Volume per atom, Poisson's ratio, transverse speed of sound and bulk modulus in crystals of space group C2/m

I calculated the volume per atom, Poisson's ratio, transverse speed of sound and bulk modulus of 11 crystals of space group C2/m with PET-OMat-S, using UPET, and the table lists the results.

| crystal | volume per atom (Å³) | Poisson's ratio | transverse speed of sound (km/s) | bulk modulus (GPa) |
|---|---|---|---|---|
| Ta3W2C5 | 10.94 | 0.259 | 3.5 | 322.9 |
| Ti5MoC6 | 10.17 | 0.225 | 5.7 | 265.3 |
| Ti3CN2 | 9.80 | 0.216 | 5.9 | 254.7 |
| Hf3CN2 | 11.97 | 0.236 | 3.5 | 248.4 |
| Zr3CN2 | 12.44 | 0.236 | 4.6 | 234.3 |
| Ti3VO8 | 10.61 | 0.288 | 4.9 | 207.3 |
| AlIn4N5 | 12.18 | 0.261 | 3.5 | 166.7 |
| FeCo2S4 | 13.67 | 0.219 | 3.3 | 82.2 |
| TaFePb2O6 | 13.03 | 0.233 | 2.3 | 78.9 |
| Pt2MoSnS8 | 22.09 | 0.268 | 2.1 | 42.1 |
| MnSb4 | 26.88 | 0.173 | 2.1 | 36.6 |

The Poisson's ratio does not follow the volume per atom in any clear way here. The Poisson's ratio ranges from 0.173 for MnSb4 to 0.288 for Ti3VO8.